**Table of density of states near the Fermi level and Fermi velocity for crystals of two elements**

Using FLEUR with PW91, I obtained the density of states near the Fermi level and Fermi velocity of 9 crystals of two elements, listed in the table below. The crystal structures had been relaxed with PBE before these calculations.

```
crystal             DOS within 0.2 eV of the Fermi level (states/eV per atom)  mean Fermi velocity (×10⁵ m/s)
FeNi3 (C2/m)                                                            1.210                             2.5
Fe2Ni (I4/mmm)                                                          0.804                             3.6
TaW (Cmme)                                                              0.704                             5.8
HgTe (rock salt)                                                        0.635                             7.6
Ag2P (P6/mmm)                                                           0.387                             7.5
VB (Cmcm)                                                               0.311                             3.8
Pt3Sn (Cu3Au type)                                                      0.295                             3.0
ZrN (NiAs type)                                                         0.276                             4.6
VB (rock salt)                                                          0.270                             4.2
```

Within this set, the density of states near the Fermi level and the Fermi velocity vary without any evident connection. In this set, the Fermi velocity is highest for HgTe and lowest for FeNi3.